Below, the mean nearest-neighbour distance and density of states near the Fermi level are listed for 14 crystals of space group P2/m. These values were obtained from calculations with PBE in SIESTA. No calculation was needed for the mean atomic mass, since it follows from the formula.

```
crystal,mean nearest-neighbour distance (Å),DOS within 0.2 eV of the Fermi level (states/eV per atom),mean atomic mass (u)
AgAu3Sn4,2.8744,0.4,147
TiW7,2.7466,0.5,167
TiMo7,2.7265,0.6,90
NbVW2,2.7214,0.8,128
TiVW2,2.6719,1.2,117
TiRe7,2.6550,0.9,169
Co3NiTe4,2.6424,1.0,93
NiCu2Ag,2.6366,0.5,73
NaCrWS4,2.4661,0.3,55
Hf2TiTaN4,2.2121,0.4,80
Hf2TiWN4,2.1974,0.3,81
ZrWMo2N4,2.1902,0.5,65
SrCu2N2,2.0688,0.7,49
YScB2N4,1.8678,0.1,26
```

- Where the mean atomic mass is higher, the mean nearest-neighbour distance is mostly larger too.
- Against this tendency, TiRe7 has a higher mean atomic mass than TiMo7 (169 u against 90 u) and still a smaller mean nearest-neighbour distance (2.6550 Å against 2.7265 Å).
- The mean nearest-neighbour distance is largest for AgAu3Sn4 (2.8744 Å) and smallest for YScB2N4 (1.8678 Å).